**Crystals that contain tellurium: Poisson's ratio, Debye temperature, Young's modulus and longitudinal speed of sound**

The table below gives the Poisson's ratio, Debye temperature, Young's modulus and longitudinal speed of sound of 15 crystals that contain tellurium. I calculated all values with SevenNet-l3i5 in SevenNet.

| crystal | structure | Poisson's ratio | elastic Debye temperature (K) | Young's modulus (GPa) | longitudinal speed of sound (km/s) |
|---|---|---|---|---|---|
| Pd3Bi2Te2 | R-3m | 0.3593 | 177.01 | 62.84 | 3.20 |
| Zn3CdTe2SeS | Amm2 | 0.3371 | 209.86 | 49.13 | 3.81 |
| Ga2CuAgTe2S2 | C2 | 0.3507 | 206.25 | 45.88 | 3.76 |
| MgZnTeSe | Pmm2 | 0.3226 | 220.52 | 46.53 | 3.95 |
| Ca2ZrTeO6 | C2/m | 0.3050 | 499.01 | 160.08 | 6.81 |
| Cd7Te2Se2S3 | Imm2 | 0.3582 | 177.69 | 37.86 | 3.50 |
| BiSbTe3 | Cc | 0.3497 | 90.33 | 14.16 | 1.85 |
| ScCuTe2 | P3m1 | 0.3646 | 194.33 | 46.54 | 3.73 |
| MnCdTe2 | P4/mmm | 0.3086 | 204.99 | 58.08 | 3.51 |
| Zn3Cd2Te3Se2 | Cm | 0.3311 | 190.24 | 44.62 | 3.51 |
| ThAsTe | P4/nmm | 0.3429 | 182.01 | 63.32 | 3.36 |
| Bi8Te3SeO8 | C2/m | 0.3390 | 199.58 | 65.62 | 3.31 |
| Co2WTeO8 | P2 | 0.3256 | 412.01 | 138.29 | 5.47 |
| Cd4TeSeS2 | Cm | 0.3653 | 178.26 | 37.33 | 3.56 |
| ScAlCdTe4 | I-4 | 0.2913 | 153.45 | 27.66 | 2.79 |

Ca2ZrTeO6 has the highest Young's modulus in the table, at 160.08 GPa, while BiSbTe3 has the lowest, at 14.16 GPa. The table shows a general trend of higher Debye temperatures in crystals with higher Young's moduli. The tendency does not hold for Pd3Bi2Te2 and Ga2CuAgTe2S2. The Young's modulus is 62.84 GPa for Pd3Bi2Te2 and 45.88 GPa for Ga2CuAgTe2S2, so it is higher for Pd3Bi2Te2, whereas the Debye temperature of Pd3Bi2Te2 (177.01 K) is lower than that of Ga2CuAgTe2S2 (206.25 K). ThAsTe and MgZnTeSe form another exception. In my results the Young's modulus of ThAsTe is 63.32 GPa and that of MgZnTeSe is 46.53 GPa, making it the higher Young's modulus of the two. The Debye temperature of ThAsTe, however, is 182.01 K, which is lower than the 220.52 K found for MgZnTeSe. Taking the 3 crystals that contain oxygen as a group, I obtain a mean Young's modulus of 121.33 GPa, against 44.50 GPa for all other entries.